A table of net spin moments per atom for crystals of space group R-3m

Using r2SCAN in the unnamed plane-wave code, we calculated the net spin moments per atom of 6 crystals of space group R-3m, and the results are listed below. The structures used here had been relaxed beforehand with a different method, LDA. The mean atomic mass is not a calculated result. It follows directly from the formula.

```
crystal     mean atomic mass (u)  net moment per atom (μB)
CoO                        37.47                      0.00
FeIr                      124.03                      0.00
CoIr                      125.58                      0.00
CoNiPt2Si2                 93.99                      0.35
CoPt                      127.01                      1.13
NaFeO2                     27.71                      1.25
```

There is no obvious link between net spin moment per atom and mean atomic mass among these crystals.